Table of substitution energy and density of states near the Fermi level for point defects in crystals that contain yttrium

Below are the substitution energy and density of states near the Fermi level for 11 point defects in crystals that contain yttrium. I obtained every value from PBE calculations run in VASP.

```
crystal     crystal structure                             defect  substitution energy (eV)  DOS within 0.4 eV of the Fermi level (states/eV per atom)
YInN2                  P4/mmm         Zr-doped, cell of 32 atoms                      -4.4                                                        0.1
BaYCu2O5               P4/mmm         Li-doped, cell of 36 atoms                      -1.7                                                        0.4
Y2C2IBr                     –  Cl-doped, sheet, cell of 24 atoms                      -0.4                                                        0.2
YFe2              cubic Laves         Lu-doped, cell of 24 atoms                      -0.3                                                        1.0
YSb                 rock salt         La-doped, cell of 32 atoms                      -0.1                                                        0.2
YCu4Au                  F-43m         Hf-doped, cell of 24 atoms                       0.5                                                        0.5
Y3Ti3Al2C2               P4mm         Zn-doped, cell of 30 atoms                       0.5                                                        0.7
YNi2              cubic Laves         Ag-doped, cell of 24 atoms                       0.7                                                        0.7
YCuAs2                 P4/nmm         Si-doped, cell of 32 atoms                       1.0                                                        0.3
YCrO4                  I4_1/a         Ca-doped, cell of 24 atoms                       1.7                                                        0.3
YSc5N6                  P-3m1         Al-doped, cell of 36 atoms                       2.4                                                        0.0
```

As far as these results go, there is no clear link between density of states near the Fermi level and substitution energy. Al-doped YSc5N6 comes out with the highest substitution energy in the table, 2.4 eV, while the lowest substitution energy, -4.4 eV, belongs to Zr-doped YInN2. For the defects, which are neutral, I give energies for atoms exchanged with the pure elements.